**Crystals that contain arsenic: volume per atom and density of states near the Fermi level**

The table below lists volume per atom and density of states near the Fermi level for 9 crystals that contain arsenic, all calculated with revPBE+D3(BJ) in CP2K.

| crystal | structure | volume per atom (Å³) | DOS within 0.2 eV of the Fermi level (states/eV per atom) |
|---|---|---|---|
| Al2InAsN2 | P3m1 | 14.537 | 0.17 |
| AlB2AsN2 | Cm | 14.994 | 0.14 |
| InB2AsP2 | P3m1 | 15.571 | 0.25 |
| AlAs | rock salt | 17.389 | 0.37 |
| InBAs2 | R3m | 20.373 | 0.12 |
| SrAg2As2 | P4/nmm | 21.246 | 0.28 |
| SiPbAs2 | R3m | 27.320 | 0.16 |
| GePbAs2 | R3m | 29.078 | 0.16 |
| Cs2LiAsBr6 | P4/mmm | 32.272 | 0.24 |

Sorting by density of states near the Fermi level leaves the volume per atom column without any clear trend. AlAs comes out with the highest density of states near the Fermi level, 0.37 states/eV per atom. The lowest density of states near the Fermi level belongs to InBAs2, at 0.12 states/eV per atom.